Table of work function and density of states near the Fermi level for films with (11-20) faces

The table below lists the work function and density of states near the Fermi level of 8 films with (11-20) faces. All values were calculated with optB88-vdW in CP2K. The geometries entering these calculations come from a prior relaxation with PBE.

```
crystal           crystal structure    film  work function (eV)  DOS within 0.2 eV of the Fermi level (states/eV per atom)
NbSiC2(11-20)                   R3m   8.0 Å                4.33                                                        0.3
Si3GeSnC3(11-20)               P3m1   8.4 Å                4.69                                                        0.2
InAg(11-20)                    P3m1   8.2 Å                4.12                                                        0.3
TaNbCN(11-20)                   R3m   9.5 Å                4.24                                                        0.5
Ga2SbP(11-20)                  R-3m   7.4 Å                4.45                                                        0.4
Hf2Ti2CN3(11-20)               R-3m   7.8 Å                3.61                                                        0.5
TiS(11-20)                  WC type  11.4 Å                3.99                                                        0.7
MoP(11-20)                  WC type   6.5 Å                4.80                                                        0.8
```

We find no clear connection between the work function and the density of states near the Fermi level for these crystals. Of all entries, MoP(11-20) shows the largest work function, at 4.80 eV, while Hf2Ti2CN3(11-20) shows the smallest work function, at 3.61 eV.